**Density and mean nearest-neighbour distance for a set of crystals of space group Pmm2**

r2SCAN calculations in VASP gave the density and mean nearest-neighbour distance listed here for 10 crystals of space group Pmm2. Mean atomic mass comes from the formula, not from the calculations.

| crystal | density (g/cm³) | mean nearest-neighbour distance (Å) | mean atomic mass (u) |
|---|---|---|---|
| Ca2TiSnO6 | 4.55 | 2.026 | 34 |
| ZrSnO4 | 6.04 | 2.075 | 46 |
| Ti2NbMoSi4 | 5.54 | 2.592 | 50 |
| Ti7CoCu8 | 6.82 | 2.528 | 56 |
| TiAlCu6 | 7.67 | 2.524 | 57 |
| BaCaPI | 3.02 | 2.936 | 84 |
| AlIn5Sb2As4 | 5.35 | 2.616 | 95 |
| Ga4BiSb3 | 5.97 | 2.668 | 107 |
| Si2Sn3Pb3 | 6.43 | 2.753 | 129 |
| AgAu2Sn | 13.61 | 2.920 | 155 |

The mean nearest-neighbour distance ranges from 2.026 Å for Ca2TiSnO6 to 2.936 Å for BaCaPI. Broadly, mean nearest-neighbour distance and mean atomic mass rise together, so a larger mean nearest-neighbour distance usually means a higher mean atomic mass. Ti2NbMoSi4 goes against this: its mean nearest-neighbour distance is larger than that of TiAlCu6 (2.592 Å against 2.524 Å), yet its mean atomic mass is lower (50 u against 57 u). BaCaPI and AgAu2Sn almost match in mean nearest-neighbour distance (2.936 Å against 2.920 Å). Their mean atomic masses, 84 u and 155 u, do not.